## Computed values of volume per atom and density across crystals of space group Pm-3m

Calculations with LDA in VASP were carried out for 13 crystals of space group Pm-3m. The table gives the resulting volume per atom and density. The mean atomic mass requires no calculation of the crystal, as it is fixed by the chemical formula.

| crystal | volume per atom (Å³) | mean atomic mass (u) | density (g/cm³) |
|---|---|---|---|
| La3AlBi | 41.9 | 130.5 | 5.17 |
| La3AlSb | 40.1 | 113.1 | 4.68 |
| Ca3PbN | 37.2 | 68.3 | 3.05 |
| La3AlAs | 34.6 | 103.7 | 4.97 |
| La3AlP | 32.6 | 94.9 | 4.84 |
| Y | 30.9 | 88.9 | 4.78 |
| As | 19.1 | 74.9 | 6.50 |
| Ag | 18.5 | 107.9 | 9.66 |
| P | 14.0 | 31.0 | 3.68 |
| Li3TeH | 13.6 | 29.9 | 3.65 |
| Mn | 11.1 | 54.9 | 8.20 |
| Mn3SnH | 10.6 | 56.9 | 8.91 |
| CuO4 | 9.1 | 25.5 | 4.67 |

At the two ends of the range in volume per atom are CuO4, with 9.1 Å³, and La3AlBi, with 41.9 Å³. A higher mean atomic mass mostly goes together with a larger volume per atom in this table.

The tendency does not hold for Ag and Ca3PbN: with 107.9 u the mean atomic mass of Ag is higher than the 68.3 u of Ca3PbN, while the volume per atom of Ag, 18.5 Å³, is smaller than that of Ca3PbN, 37.2 Å³. The volume per atom increases monotonically in the series La3AlP 32.6 Å³, La3AlAs 34.6 Å³, La3AlSb 40.1 Å³, La3AlBi 41.9 Å³, where only one element varies, down a group of the periodic table. Among the crystals in the table, 4 contain lanthanum. Their mean volume per atom is 37.3 Å³, while that of the rest is 18.2 Å³.